### Computed electron affinity, ionisation energy and band gap, films with (11-20) faces

For 8 films with (11-20) faces, electron affinity, ionisation energy and band gap were calculated with PBEsol+D3(BJ), using SIESTA 5.4.2. The results are collected below. The geometries come from a prior relaxation with PBEsol.

| crystal | crystal structure | film | electron affinity (eV) | ionisation energy (eV) | band gap (eV) |
|---|---|---|---|---|---|
| KSr2AsI2(11-20) | P-6m2 | 9.0 Å | 1.8 | 2.737 | 0.910 |
| K4ZnAs2(11-20) | R-3m | 14.2 Å | 1.9 | 2.322 | 0.438 |
| Zn4HgS5(11-20) | R3m | 3.8 Å | 3.4 | 6.101 | 2.704 |
| In5Sb3AsP(11-20) | R3m | 8.9 Å | 3.8 | 4.690 | 0.901 |
| ZnSiCS(11-20) | R3m | 8.2 Å | 4.0 | 4.720 | 0.714 |
| In5As2P3(11-20) | R3m | 6.3 Å | 4.6 | 5.059 | 0.501 |
| InGaZnO4(11-20) | R3m | 8.3 Å | 4.6 | 6.130 | 1.490 |
| Al2GaIn2As5(11-20) | R3m | 6.2 Å | 4.7 | 5.083 | 0.366 |

Al2GaIn2As5(11-20) and KSr2AsI2(11-20) mark the two ends of the range in electron affinity, with 4.7 eV and 1.8 eV. For most crystals, the higher the ionisation energy, the larger the electron affinity.

Zn4HgS5(11-20) and ZnSiCS(11-20) go against this. Zn4HgS5(11-20) has the higher ionisation energy (6.101 eV against 4.720 eV), yet its electron affinity, 3.4 eV, is smaller than that of ZnSiCS(11-20), 4.0 eV. Crystals that contain indium, 4 in number, average 4.4 eV in electron affinity, compared with 2.8 eV for the rest. For Zn4HgS5(11-20) the ionisation energy is 6.101 eV, for InGaZnO4(11-20) it is 6.130 eV, almost the same. The electron affinity, by contrast, is 3.4 eV for Zn4HgS5(11-20) and 4.6 eV for InGaZnO4(11-20).